## Calculated lattice parameter a and density of crystals with the rock-salt structure

What follows is a table of 10 crystals with the rock-salt structure together with their lattice parameter a and density. The values are not measured but calculated, using PBEsol+D4 as implemented in the unnamed code. The mean atomic mass is listed alongside the calculated values, although it follows simply from the composition given by the formula.

<table>
<tr><th>crystal</th><th>mean atomic mass (u)</th><th>a (Å)</th><th>density (g/cm³)</th></tr>
<tr><td>PbSe</td><td>143.1</td><td>6.06</td><td>8.56</td></tr>
<tr><td>LaBi</td><td>173.9</td><td>6.52</td><td>8.35</td></tr>
<tr><td>AgBr</td><td>93.9</td><td>5.62</td><td>7.02</td></tr>
<tr><td>ZrS</td><td>61.6</td><td>5.15</td><td>6.01</td></tr>
<tr><td>MnO</td><td>35.5</td><td>4.37</td><td>5.64</td></tr>
<tr><td>LaP</td><td>84.9</td><td>5.95</td><td>5.37</td></tr>
<tr><td>ScAs</td><td>59.9</td><td>5.38</td><td>5.12</td></tr>
<tr><td>ScS</td><td>38.5</td><td>5.11</td><td>3.83</td></tr>
<tr><td>CaO</td><td>28.0</td><td>4.75</td><td>3.48</td></tr>
<tr><td>KBr</td><td>59.5</td><td>6.49</td><td>2.89</td></tr>
</table>

The lattice parameter a broadly follows the mean atomic mass, so that crystals whose mean atomic mass is higher tend to have a lattice parameter a that is larger too. Compare AgBr and KBr. Although the mean atomic mass of AgBr is higher (93.9 u against 59.5 u), its lattice parameter a (5.62 Å) is smaller than the 6.49 Å of KBr. The largest lattice parameter a in the table belongs to LaBi and the smallest to MnO, the two values being 6.52 Å and 4.37 Å.